## Calculated formation energy, density and volume per atom of crystals of space group R3m that contain sulfur

The table lists the formation energy, density and volume per atom of 17 crystals of space group R3m that contain sulfur, calculated with PET-OMAD-S in UPET 0.3.1. The mean atomic mass is not a calculated result. It follows from the formula. The calculations say nothing about whether every one of these crystals can be made. Some have only been described on paper.

\begin{tabular}{lrrrr}
\hline
crystal & formation energy (eV/atom) & density (g/cm³) & volume per atom (Å³) & mean atomic mass (u) \\
\hline
Al2CS & -0.45 & 2.7 & 15.3 & 24.51 \\
Mg3CdSe3S & -1.09 & 3.7 & 25.7 & 56.79 \\
Mg3Zn4Se5S2 & -0.94 & 4.1 & 22.9 & 56.67 \\
ZnS & -0.83 & 4.2 & 19.2 & 48.72 \\
Mg3Cd4Se5S2 & -0.87 & 4.4 & 26.3 & 70.11 \\
Sn4SeS7 & -0.42 & 4.6 & 23.3 & 64.85 \\
Sn4TeSeS6 & -0.37 & 5.0 & 24.4 & 72.81 \\
BiS3 & 0.11 & 5.1 & 25.0 & 76.29 \\
Zn5Se4S & -0.70 & 5.2 & 21.7 & 67.48 \\
In4CdAs4S & -0.27 & 5.4 & 27.6 & 90.34 \\
Cd4Te2SeS & -0.46 & 5.6 & 30.2 & 101.98 \\
Mg3Hg4Se5S2 & -0.65 & 5.9 & 26.6 & 95.30 \\
BePb3SeS3 & -0.40 & 6.1 & 27.4 & 100.72 \\
AlTlSeS & -0.75 & 6.6 & 21.7 & 85.60 \\
Zn2Cd6Se5S3 & -0.47 & 6.6 & 20.3 & 81.02 \\
Cd2Hg3Se2S3 & -0.35 & 6.8 & 26.4 & 108.07 \\
SnPb4TeS4 & -0.49 & 7.5 & 26.7 & 120.33 \\
\hline
\end{tabular}

The volume per atom is largest for Cd4Te2SeS (30.2 Å³) and smallest for Al2CS (15.3 Å³). Mean atomic mass and volume per atom mostly rise together: a higher mean atomic mass usually means a larger volume per atom. An exception: the mean atomic mass of Zn2Cd6Se5S3 is higher than that of Mg3CdSe3S (81.02 u against 56.79 u), but its volume per atom is smaller (20.3 Å³ against 25.7 Å³). Down the group, the volume per atom rises throughout: Mg3Zn4Se5S2 22.9 Å³, Mg3Cd4Se5S2 26.3 Å³, Mg3Hg4Se5S2 26.6 Å³. Average volume per atom of the 4 crystals that contain zinc: 21.0 Å³. Of the others: 25.1 Å³.